Each row of the table is one of 8 films with (110) faces, and the columns give its work function and density of states near the Fermi level. The numbers were calculated in GPAW 26.7.0 with PBE.

| crystal | crystal structure | film | work function (eV) | DOS within 0.2 eV of the Fermi level (states/eV per atom) |
|---|---|---|---|---|
| Ir2Ru5(110) | – | 9 Å, Ir at the surface | 4.96 | 1.35 |
| IrMo(110) | Pmma | 4.7 Å | 4.44 | 0.98 |
| Ti2RuRe(110) | Heusler | 4.4 Å | 4.44 | 1.15 |
| TiWSi4(110) | F222 | 4.1 Å | 4.21 | 0.60 |
| MoSi2(110) | I4/mmm | 11.4 Å | 4.16 | 0.39 |
| TiCoMo2Si2(110) | – | 8 Å, Ti at the surface | 3.82 | 0.79 |
| SrHfZn2(110) | P4/mmm | 9.8 Å | 2.79 | 0.75 |
| NaIn(110) | CsCl type | 16.1 Å | 2.78 | 0.54 |

The work function ranges from 2.78 eV for NaIn(110) to 4.96 eV for Ir2Ru5(110). Across the table, a larger work function tends to go with a higher density of states near the Fermi level. Compare TiWSi4(110) with TiCoMo2Si2(110). Although TiWSi4(110) has the larger work function (4.21 eV, against 3.82 eV), its density of states near the Fermi level of 0.60 states/eV per atom is lower than the 0.79 states/eV per atom of TiCoMo2Si2(110).